What follows is a table of 6 crystals that contain vanadium together with their maximum atomic spin moment and volume per atom. The values are not measured but calculated, using PBE+U as implemented in VASP.

| crystal | structure | max. spin moment of an atom (μB) | volume per atom (Å³) |
|---|---|---|---|
| V4Fe2O13 | Fmmm | 4.09 | 12.5 |
| K2V4MnO13 | I4mm | 2.77 | 16.6 |
| VAg3IrO5 | P1 | 1.90 | 13.7 |
| Rb2V2ZnO7 | Cc | 0.00 | 21.1 |
| Rb4V2NiO6 | C2/m | 1.76 | 20.4 |
| Sr5VCr4O14 | P-3m1 | 2.84 | 13.6 |

Comparing the volume per atom with the maximum atomic spin moment, one finds that a larger volume per atom goes with a smaller maximum atomic spin moment in most of the table. A departure from this tendency is seen for K2V4MnO13 and VAg3IrO5. Of the two, K2V4MnO13 has the larger volume per atom, 16.6 Å³ compared with 13.7 Å³, whereas its maximum atomic spin moment, 2.77 μB, is larger than the 1.90 μB of VAg3IrO5. Among these crystals the maximum atomic spin moment is largest for V4Fe2O13, at 4.09 μB, and smallest for Rb2V2ZnO7, at 0.00 μB.